This table contains surface energy, mean nearest-neighbour distance, work function and band gap of 10 films that contain phosphorus. The values come from LDA calculations run in VASP.

| crystal | crystal structure | film | surface energy (J/m²) | mean nearest-neighbour distance (Å) | work function (eV) | band gap (eV) |
|---|---|---|---|---|---|---|
| Nb2AsP(010) | Imm2 | 8.4 Å | 2.9 | 2.50 | 4.813 | 0.000 |
| MoP(11-20) | WC type | 9.6 Å | 2.8 | 2.40 | 4.783 | 0.000 |
| TaNbAsP(100) | Imm2 | 10.0 Å | 2.8 | 2.48 | 4.859 | 0.000 |
| WP(100) | Pnma | 11.4 Å | 2.6 | 2.44 | 5.152 | 0.000 |
| MnNiP(010) | Pnma | 6.9 Å | 2.4 | 2.20 | 5.023 | 0.000 |
| WP2(010) | Cmc2_1 | 11.1 Å | 1.8 | 2.27 | 5.103 | 0.000 |
| GaP(0001) | R-3m | 12.6 Å | 1.7 | 2.30 | 4.692 | 0.000 |
| B3SbAsP(11-20) | P3m1 | 5.1 Å | 1.6 | 1.99 | 5.689 | 0.000 |
| Os2P2NCl(010) | Pc | 11.2 Å | 0.6 | 2.05 | 5.396 | 0.000 |
| PdPTe(010) | Cm | 3.6 Å | 0.6 | 2.31 | 4.952 | 0.000 |

The data show a tendency for surface energy to increase with mean nearest-neighbour distance: entries with a larger mean nearest-neighbour distance mostly have a higher surface energy. Compared with MnNiP(010), PdPTe(010) has a larger mean nearest-neighbour distance (2.31 Å against 2.20 Å) but a lower surface energy (0.6 J/m² against 2.4 J/m²), contrary to the tendency. With almost equal mean nearest-neighbour distance values, 2.30 Å for GaP(0001) and 2.31 Å for PdPTe(010), the two differ clearly in surface energy: 1.7 J/m² against 0.6 J/m².